The degree of spin polarisation near the Fermi level and mean nearest-neighbour distance of crystals that contain rhodium from calculation

The table below collects the degree of spin polarisation near the Fermi level and mean nearest-neighbour distance of 12 crystals that contain rhodium, all of which were calculated at the PBEsol level with the unnamed plane-wave code.

```
crystal           degree of spin polarisation (%)  mean nearest-neighbour distance (Å)
DyRh3C (Pm-3m)                               89.6                                2.230
ErRh3C (Pm-3m)                               65.1                                2.226
CoAu2Rh (C2/m)                               60.3                                2.703
CoPd2Rh (C2/m)                               32.1                                2.647
Cu2PtRh (P4/mmm)                             25.8                                2.551
CuAgRhRu (F-43m)                             24.1                                2.621
LuCoRh (Imma)                                22.1                                2.622
Al3CoNiRh (P4mm)                             13.2                                2.486
CrPd3Rh5 (Imm2)                              11.0                                2.619
Co3Rh2Ir (Cm)                                 9.1                                2.527
MnGaNiRh (Pmmm)                               4.3                                2.543
Co5RhMo2 (Amm2)                               0.4                                2.486
```

Across the table, the mean nearest-neighbour distance and the degree of spin polarisation near the Fermi level appear largely unrelated. At one end of the range of degrees of spin polarisation near the Fermi level stands DyRh3C with 89.6 %, at the other Co5RhMo2 with 0.4 %.

Some of the crystals considered here exist only on paper, and calculations of this kind do not reveal whether all of them can be made.